**Point defects in crystals that contain gallium: substitution energy, distance to the site's neighbours and change in volume per atom**

The table below lists the substitution energy, distance to the site's neighbours and change in volume per atom of 13 point defects in crystals that contain gallium, calculated with r2SCAN+D3(BJ) in the unnamed code.

| crystal | crystal structure | defect | substitution energy (eV) | mean distance to neighbours (Å) | change in volume (%) |
|---|---|---|---|---|---|
| Ga6PN5 | Cm | Se-doped, cell of 24 atoms | 2.417 | 2.399 | 6.629 |
| Ga3AlN4 | P3m1 | S-doped, cell of 32 atoms | 2.903 | 2.271 | 4.362 |
| ScGaCu2O4 | P-3m1 | Cd-doped, cell of 32 atoms | 2.540 | 2.235 | 3.650 |
| GaS | P6_3/mmc | Sb-doped, cell of 32 atoms | 2.997 | 2.607 | 2.283 |
| Al3GaP2N2 | P3m1 | In-doped, cell of 32 atoms | 0.423 | 2.203 | 1.806 |
| GaSb | zinc blende | Na-doped, cell of 32 atoms | 1.656 | 2.852 | 1.770 |
| GaInCuAgSe4 | I-4 | Tl-doped, cell of 32 atoms | 1.088 | 2.688 | 0.559 |
| Nb2GaC | P6_3/mmc | Zn-doped, cell of 32 atoms | 0.642 | 2.970 | 0.058 |
| Al3Ga5Se8 | P3m1 | Si-doped, cell of 64 atoms | 2.421 | 2.416 | -0.267 |
| Ga2AgAsSe2 | I-4m2 | Zn-doped, cell of 30 atoms | 0.489 | 2.436 | -0.416 |
| Ga4Te3Se | P-3m1 | Bi-doped, cell of 48 atoms | 1.526 | 2.672 | -0.515 |
| GaIn4SbP4 | R3m | O-doped, cell of 30 atoms | -0.761 | 2.237 | -2.383 |
| Y3Al2GaIn2N8 | Cm | Ti-doped, cell of 32 atoms | 0.147 | 2.174 | -3.236 |

- The substitution energy was highest for Sb-doped GaS (2.997 eV) and lowest for O-doped GaIn4SbP4 (-0.761 eV).
- On the whole, the substitution energy tended to be higher where the change in volume per atom was larger.
- In-doped Al3GaP2N2 and Si-doped Al3Ga5Se8 went against the tendency. The change in volume per atom was larger for In-doped Al3GaP2N2 (1.806 %) than for Si-doped Al3Ga5Se8 (-0.267 %), while the substitution energy of In-doped Al3GaP2N2 (0.423 eV) was lower than that of Si-doped Al3Ga5Se8 (2.421 eV).
- Se-doped Ga6PN5 and Sb-doped GaS also went against the trend: Se-doped Ga6PN5 had the larger change in volume per atom (6.629 % against 2.283 %), yet its substitution energy was lower than that of Sb-doped GaS (2.417 eV against 2.997 eV).
- The mean substitution energy was 0.158 eV among the 3 crystals that contain indium and 1.801 eV among the rest.

We considered neutral defects only, with energies given for exchange of atoms with the pure elements.